Below are the net spin moment per atom and lattice parameter a of 18 crystals of space group F-43m that contain oxygen. They were calculated, not measured. The method was PBEsol, and the program was VASP 6.6.1.

```
crystal	net moment per atom (μB)	a (Å)
CaMgCr4O8	0.9	8.4972
CaCr4CoO8	1.1	8.4798
Cr4CdCoO8	1.1	8.4488
Ti4MnFeO8	0.5	8.4328
Al4FeHgO8	0.3	8.3146
MgCr4CoO8	1.1	8.3116
ZnCdNi4O8	0.3	8.3114
BaFePbBiO6	0.3	8.1933
BaSrFeBiO6	0.3	8.1849
ZnAl4CuO8	0.1	8.0925
Fe4CoCuO8	0.6	8.0327
ZnCo5O8	0.2	8.0116
BaSrNiWO6	0.2	7.9305
BaCaCoWO6	0.3	7.8953
SrCaTaFeO6	0.4	7.8654
NaLaTaRuO6	0.1	7.8570
KLaHfFeO6	0.2	7.7908
BaCaAlRuO6	0.3	7.7118
```

The largest lattice parameter a in the table belongs to CaMgCr4O8, with 8.4972 Å. The smallest belongs to BaCaAlRuO6, with 7.7118 Å. Crystals with a larger lattice parameter a mostly have a larger net spin moment per atom as well.

An exception appears with ZnAl4CuO8 and BaCaAlRuO6. With 8.0925 Å, ZnAl4CuO8 has the larger lattice parameter a, while BaCaAlRuO6 has 7.7118 Å. The net spin moment per atom of ZnAl4CuO8, 0.1 μB, is smaller than the 0.3 μB of BaCaAlRuO6. The tendency also fails for Al4FeHgO8 relative to Fe4CoCuO8. Here Al4FeHgO8 is the crystal with the larger lattice parameter a, 8.3146 Å as opposed to 8.0327 Å. Its net spin moment per atom, however, is smaller than that of Fe4CoCuO8, with 0.3 μB as opposed to 0.6 μB. The mean lattice parameter a is 8.4344 Å for the 4 crystals that contain chromium. For the rest it is 8.0446 Å. Compare MgCr4CoO8 with ZnCdNi4O8. Their lattice parameters a nearly match, 8.3116 Å against 8.3114 Å. Their net spin moments per atom, 1.1 μB and 0.3 μB, are clearly apart.